## Volume per atom and density calculated for crystals of two elements

For 10 crystals of two elements we have calculated the volume per atom and density with PBE, using VASP, and the results are collected in the following table. The mean atomic mass needs no calculation of this kind, since the formula determines it.

```
crystal             mean atomic mass (u)  volume per atom (Å³)  density (g/cm³)
MoSi7 (P1)                            37                  15.6             3.90
BN2 (Pnnm)                            13                   5.9             3.64
Sn3S5 (R32)                           65                  33.8             3.17
IrSn3 (Cu3Au type)                   137                  22.3            10.23
SnO (CsCl type)                       67                  15.4             7.27
TiAl3 (Fm-3m)                         32                  16.4             3.27
In3Se (P6/mmm)                       106                  40.0             4.40
Mg3S2 (P-3m1)                         27                  21.1             2.15
BP2 (I4_1/amd)                        24                  12.1             3.33
Sn2Te (P4/nmm)                       122                  30.5             6.62
```

The highest density in the table belongs to IrSn3 (10.23 g/cm³), the lowest to Mg3S2 (2.15 g/cm³). On the whole, the mean atomic mass is higher where the density is higher. This is a tendency, not a strict law. BN2 is an exception: its density is higher than that of Sn3S5 (3.64 g/cm³ against 3.17 g/cm³), yet its mean atomic mass is lower, 13 u against 65 u. The lower density of Sn3S5 compared with BN2 comes from the space its atoms occupy. The volume per atom is 33.8 Å³ for Sn3S5 and 5.9 Å³ for BN2, and this outweighs the heavier atoms of Sn3S5, since density is mean atomic mass over volume per atom. Taking the 4 crystals that contain tin on their own, we find a mean density of 6.82 g/cm³. For the remaining crystals the mean is 3.45 g/cm³. With PBE, one should expect volumes a little above the measured values and, correspondingly, densities a little too low.